The table below lists the volume per atom and minimum direct gap of 8 crystals of four elements, as calculated with PBE in SIESTA.

| crystal | volume per atom (Å³) | minimum direct gap (eV) |
|---|---|---|
| Mg2Zn5CdO8 (R3m) | 12.902 | 0.4 |
| Cs2RbInF6 (Fm-3m) | 22.202 | 5.3 |
| BaZr2PbO6 (I-42m) | 14.797 | 3.3 |
| Li2ZrWO6 (R3) | 11.100 | 3.1 |
| Ba2TiSnO6 (Pmm2) | 14.117 | 1.9 |
| Cs4CuRhC4 (P-3m1) | 29.297 | 1.0 |
| Zn4SiGeO8 (P3m1) | 11.311 | 1.9 |
| K2AuSbCl6 (Fm-3m) | 31.165 | 1.6 |

- The largest volume per atom is found for K2AuSbCl6 and the smallest for Li2ZrWO6.
- The volume per atom does not follow the minimum direct gap in any evident way here.
- Averaged over the 5 crystals that contain oxygen, the volume per atom is 12.845 Å³. For the remaining crystals the mean is 27.555 Å³.